## Computed lattice parameter c, formation energy and density of states near the Fermi level of some crystals of space group P312 that contain oxygen

The table below lists the lattice parameter c, formation energy and density of states near the Fermi level of 7 crystals of space group P312 that contain oxygen, as calculated with PBE in VASP. The mean atomic mass is not a result of the calculations. It follows directly from the chemical formula.

```
crystal   mean atomic mass (u)  c (Å)  formation energy (eV/atom)  DOS within 0.2 eV of the Fermi level (states/eV per atom)
ScTiSO6                     25  4.524                     -2.0985                                                      0.417
LuTiSeO6                    44  4.759                     -2.2121                                                      0.503
LaTiSO6                     35  5.126                     -2.1993                                                      0.439
LaTaVO6                     52  5.221                     -2.9273                                                      0.731
LuTiSO6                     39  4.685                     -2.1869                                                      0.482
YTiSO6                      29  4.808                     -2.1839                                                      0.496
LuTiTeO6                    50  4.738                     -2.3812                                                      0.488
```

Of all the crystals listed, LaTaVO6 has the highest density of states near the Fermi level (0.731 states/eV per atom) and ScTiSO6 the lowest (0.417 states/eV per atom). On the whole, the density of states near the Fermi level is higher where the mean atomic mass is higher, though the tendency is not without exceptions. An exception is LuTiSO6: its mean atomic mass is higher than that of YTiSO6 (39 u against 29 u), yet its density of states near the Fermi level is lower (0.482 states/eV per atom against 0.496 states/eV per atom). Dividing the table into the 4 crystals that contain sulfur and those that do not gives mean density of states near the Fermi level values of 0.459 states/eV per atom and 0.574 states/eV per atom respectively. In the series ScTiSO6 0.417 states/eV per atom, YTiSO6 0.496 states/eV per atom, LaTiSO6 0.439 states/eV per atom, only one element changes, moving down its group, but the density of states near the Fermi level neither rises nor falls all the way.